Calculated maximum atomic spin moment, distance to the site's neighbours and change in volume per atom are given here for 6 point defects in crystals that contain lanthanum. The method is PBE, and the program is GPAW.

```
crystal   crystal structure                                           defect  max. spin moment of an atom (μB)  mean distance to neighbours (Å)  change in volume (%)
LaFe4P12               Im-3                                           25% Mn                             1.767                            2.328                   1.8
LaCrGe3            P6_3/mmc                                         16.7% Ni                             1.755                            2.493                   0.3
LaMn2Si2             I4/mmm  25% Sb, −1.5% biaxial strain in the (001) plane                             1.982                            2.544                   5.4
LaY5O9                   Cm                                           20% Sr                             0.209                            2.594                   5.3
LaCo2Ge2             I4/mmm                                           25% Bi                             0.798                            2.603                   8.3
LaYO3                 P-3m1                       Ba-doped, cell of 30 atoms                             0.097                            2.780                   3.2
```

At 1.982 μB, LaMn2Si2 with 25% Sb has the largest maximum atomic spin moment in the table. At the other end stands Ba-doped LaYO3, with 0.097 μB. In most pairs of crystals, the one with the larger distance to the site's neighbours has the smaller maximum atomic spin moment. Compare LaMn2Si2 with 25% Sb with LaFe4P12 with 25% Mn. The distance to the site's neighbours of LaMn2Si2 with 25% Sb is larger: 2.544 Å against 2.328 Å. The maximum atomic spin moment of LaMn2Si2 with 25% Sb is larger: 1.982 μB against 1.767 μB.